Computed density of states near the Fermi level and Fermi velocity of selected crystals of the WC type

The table lists the density of states near the Fermi level and Fermi velocity of 7 crystals of the WC type, calculated with LDA in Quantum ESPRESSO. The calculations used crystal structures that had been relaxed with PBEsol. The column of mean atomic masses follows from the formulas and requires no calculation of the crystals.

```
crystal  DOS within 0.2 eV of the Fermi level (states/eV per atom)  mean atomic mass (u)  mean Fermi velocity (×10⁵ m/s)
NiPt                                                          1.73                126.89                           2.441
TiCo                                                          1.34                 53.40                           2.260
MnCo                                                          1.28                 56.94                           3.224
CuIr                                                          1.20                127.88                           3.014
CoCu                                                          1.12                 61.24                           2.948
CoPt                                                          0.98                127.01                           3.734
FePt                                                          0.77                125.46                           4.058
```

With 4.058 ×10⁵ m/s, the Fermi velocity of FePt is the highest in the set. With 2.260 ×10⁵ m/s, that of TiCo is the lowest. A higher density of states near the Fermi level is mostly accompanied by a lower Fermi velocity in this table. MnCo and CoCu do not follow this trend. MnCo has the higher density of states near the Fermi level (1.28 states/eV per atom against 1.12 states/eV per atom), but its Fermi velocity is higher (3.224 ×10⁵ m/s against 2.948 ×10⁵ m/s). Averaged over the 3 crystals that contain platinum, the Fermi velocity is 3.411 ×10⁵ m/s, while the other crystals give a mean of 2.861 ×10⁵ m/s.